Below you find the maximum zone-centre phonon frequency without LO shift, minimum optical phonon frequency and mean nearest-neighbour distance of 7 crystals that contain ruthenium. None of these values were measured. They were calculated with PBE in VASP.

```
crystal   structure  max. phonon at Γ, no LO shift (cm⁻¹)  min. optical phonon at Γ (cm⁻¹)  mean nearest-neighbour distance (Å)
Al2NiRu     Heusler                                 333.7                              201                               2.5537
RuSi          P2_13                                 433.8                              158                               2.3924
Ru2SiAs     Heusler                                 256.4                              155                               2.6090
CuRu         P4/mmm                                 241.6                              153                               2.5586
NbRu3    Cu3Au type                                 197.4                              134                               2.7524
RuGe          P2_13                                 289.4                              114                               2.4701
RuTeSe       Pmn2_1                                 246.2                              107                               2.5513
```

There is a tendency in the table. Crystals with a larger mean nearest-neighbour distance generally show a lower maximum zone-centre phonon frequency without LO shift. It holds for most crystals, but not necessarily for all. Take Al2NiRu and RuGe as a counterexample. Their mean nearest-neighbour distance values are 2.5537 Å and 2.4701 Å. Their maximum zone-centre phonon frequency without LO shift values are 333.7 cm⁻¹ and 289.4 cm⁻¹. So Al2NiRu has the larger mean nearest-neighbour distance, but its maximum zone-centre phonon frequency without LO shift is higher. Let us start with the mean nearest-neighbour distance. NbRu3 has the largest mean nearest-neighbour distance in the table, at 2.7524 Å. RuSi has the smallest, at 2.3924 Å.